The following table covers 12 point defects in crystals that contain sulfur. The maximum atomic spin moment, maximum gap near the Fermi level and change in volume per atom given there were calculated in the unnamed plane-wave code with r2SCAN+D3(BJ).

| crystal | crystal structure | defect | max. spin moment of an atom (μB) | max. gap near the Fermi level (eV) | change in volume (%) |
|---|---|---|---|---|---|
| ZnGa2S4 | P-42m | Au-doped, cell of 28 atoms | 0.210 | 2.01 | 1.42 |
| BiS2 | C2/m | I-doped, cell of 36 atoms | 0.509 | 0.72 | 2.76 |
| CdS | wurtzite | Ge-doped, cell of 48 atoms | 0.562 | 0.64 | 0.64 |
| SnS2 | R-3m | Ir-doped, cell of 36 atoms | 0.394 | 1.18 | -1.85 |
| S | P3_221 | Co-doped, cell of 27 atoms | 2.204 | 0.72 | -1.45 |
| ZnS | P6_3mc | Ir-doped, cell of 48 atoms | 1.523 | 0.64 | 0.18 |
| SiS2 | Ibam | In-doped, cell of 48 atoms | 0.058 | 3.04 | 1.17 |
| GeS2 | Ibam | Bi-doped, cell of 36 atoms | 0.139 | 1.31 | 1.51 |
| MoS2 | P6_3/mmc | Zn-doped, cell of 54 atoms | 0.222 | 0.26 | 0.59 |
| Hg3Bi2S2Cl8 | C2/m | 16.7% Pb | 0.161 | 2.91 | -0.05 |
| HfS3 | P2_1/m | Bi-doped, cell of 32 atoms | 0.287 | 0.32 | 2.78 |
| BaLaAlS4 | P2_1/m | Sn-doped, cell of 28 atoms | 0.182 | 1.43 | 2.50 |

Crystals with a larger maximum atomic spin moment tend, on the whole, to have a smaller maximum gap near the Fermi level. An exception can be seen in Co-doped S, whose maximum atomic spin moment (2.204 μB) is larger than that of Zn-doped MoS2 (0.222 μB), while its maximum gap near the Fermi level (0.72 eV) is larger than that of Zn-doped MoS2 (0.26 eV). The largest maximum atomic spin moment belongs to Co-doped S (2.204 μB), and the smallest maximum atomic spin moment to In-doped SiS2 (0.058 μB).